## Computed values of electron affinity, band gap and ionisation energy: sheets that contain oxygen

Listed below are 7 sheets that contain oxygen with their electron affinity, band gap and ionisation energy, as obtained from PBE0@PBE calculations in GPAW. The crystal structures were relaxed beforehand with r2SCAN+D3(BJ).

\begin{tabular}{lrrrr}
\hline
crystal & form & electron affinity (eV) & band gap (eV) & ionisation energy (eV) \\
\hline
Ge2CO2 & 3 layers & 5.055 & 3.7 & 8.726 \\
BiClO & single layer & 4.035 & 4.5 & 8.501 \\
AgNO2 & 3 layers & 4.802 & 3.0 & 7.838 \\
AlHO2 & 2 layers & 0.610 & 6.7 & 7.298 \\
CaH2O2 & 2 layers & 0.563 & 6.1 & 6.637 \\
MgH2O2 & 2 layers & 0.530 & 5.7 & 6.216 \\
PbO & 3 layers & 2.006 & 3.9 & 5.930 \\
\hline
\end{tabular}

The ionisation energy is highest for Ge2CO2 (8.726 eV) and lowest for PbO (5.930 eV). Where the ionisation energy is higher, the electron affinity is mostly larger as well.

Against the trend, CaH2O2, although its ionisation energy (6.637 eV) is higher than that of PbO (5.930 eV), has an electron affinity of 0.563 eV, which is smaller than the 2.006 eV of PbO. The 3 crystals that contain hydrogen have a mean ionisation energy of 6.717 eV, the remaining ones a mean of 7.749 eV.